# Computed values for point defects in crystals that contain calcium: distance to the site's neighbours and change in volume per atom

This table gives 17 point defects in crystals that contain calcium and their distance to the site's neighbours and change in volume per atom. All values come from MACE-MPA-0 calculations run in MACE 0.3.16.

```
crystal     crystal structure                                                               defect  mean distance to neighbours (Å)  change in volume (%)
Ca3TeC                  Pm-3m                                           Bi-doped, cell of 35 atoms                             3.53                 0.006
CaMg4Hf                 P-6m2                                                                25% Y                             3.52                −0.939
CaAl2             cubic Laves                                                               25% La                             3.36                 1.346
CaGe2               CdI2 type                                           Cd-doped, cell of 27 atoms                             3.02                −0.155
CaNbPd6                P4/mmm                                           La-doped, cell of 32 atoms                             2.97                 1.035
Ca2CdHgS4                P3m1                                           Cl-doped, cell of 32 atoms                             2.94                 1.475
CaRh2             cubic Laves                                           Pt-doped, cell of 24 atoms                             2.71                 0.153
Sr2CaO3                 P-3m1  F-doped, −2.4% biaxial strain in the (0001) plane, cell of 24 atoms                             2.59                 0.796
Ca2Be4As3P                 Cm                                           Te-doped, cell of 50 atoms                             2.56                 1.043
Ca2P                     R-3m                      8.33% O, −1% biaxial strain in the (0001) plane                             2.55                −1.746
Ca3AuN                  Pm-3m                                                                25% C                             2.47                 2.635
CaGe2O5                  Pbam                                           Se-doped, cell of 32 atoms                             2.34                 6.429
CaPbF4                   R-3m   Al-doped, −1% biaxial strain in the (0001) plane, cell of 24 atoms                             2.25                −1.875
CaCu2O3                  Pmmn                                           Sc-doped, cell of 48 atoms                             2.17                −1.621
CaIn2O4                spinel                                           Sc-doped, cell of 28 atoms                             2.07                −1.085
Ca2Ga2O5                 Ima2                                           Al-doped, cell of 36 atoms                             1.96                −1.257
CaN2                   I4/mmm                                            O-doped, cell of 24 atoms                             1.51                 1.409
```

Bi-doped Ca3TeC has the largest distance to the site's neighbours in the table (3.53 Å). The smallest belongs to O-doped CaN2 (1.51 Å). No clear link between the distance to the site's neighbours and the change in volume per atom appears in these data. Averaged over the 5 crystals that contain oxygen, the distance to the site's neighbours is 2.23 Å. Averaged over the others, it is 2.78 Å.